Each of the 14 crystals that contain ruthenium below was calculated with SevenNet-l3i5 in SevenNet 0.13.0, and the table gives the resulting bulk modulus, formation energy, Young's modulus and mean nearest-neighbour distance.

| crystal | structure | bulk modulus (GPa) | formation energy (eV/atom) | Young's modulus (GPa) | mean nearest-neighbour distance (Å) |
|---|---|---|---|---|---|
| RuPbO4 | Cmmm | 111 | -0.8561 | 144 | 2.02 |
| Ru8Si7Ge | R3 | 126 | -0.5967 | 142 | 2.40 |
| Ru4GeC3 | R3m | 144 | 0.3524 | 59 | 1.99 |
| Co2RuSi6 | P-3m1 | 166 | -0.4444 | 65 | 2.30 |
| BaLaRu2O6 | Fm-3m | 171 | -1.8362 | 152 | 2.18 |
| Al8CuPtRu6 | Pmmm | 177 | -0.7324 | 150 | 2.57 |
| PtIr2RuSi4 | Pm | 197 | -0.6742 | 158 | 2.44 |
| Al3NiIrRu | P4mm | 199 | -0.7866 | 163 | 2.56 |
| PdRuSi2 | P2_1 | 213 | -0.5515 | 125 | 2.47 |
| TiRu | CsCl type | 241 | -0.7928 | 185 | 2.67 |
| CoNiRu2 | Pmmm | 247 | 0.1629 | 240 | 2.57 |
| Ti3Ru5 | Im-3m | 250 | -0.4814 | 187 | 2.66 |
| V2MnRu | P4/mmm | 304 | -0.3359 | 205 | 2.54 |
| Ru5Re | P-62m | 350 | -0.0719 | 254 | 2.68 |

No crystal here has a mean nearest-neighbour distance above that of Ru5Re, which is 2.68 Å, and none has one below that of Ru4GeC3, which is 1.99 Å. Sorting by mean nearest-neighbour distance roughly sorts by bulk modulus as well, in the same direction. Al8CuPtRu6 and PdRuSi2 go the other way. Although the mean nearest-neighbour distance of Al8CuPtRu6 is larger (2.57 Å versus 2.47 Å), its bulk modulus of 177 GPa is lower than the 213 GPa found for PdRuSi2. TiRu and V2MnRu also go against the trend. TiRu has the larger mean nearest-neighbour distance (2.67 Å against 2.54 Å), yet its bulk modulus is lower (241 GPa against 304 GPa).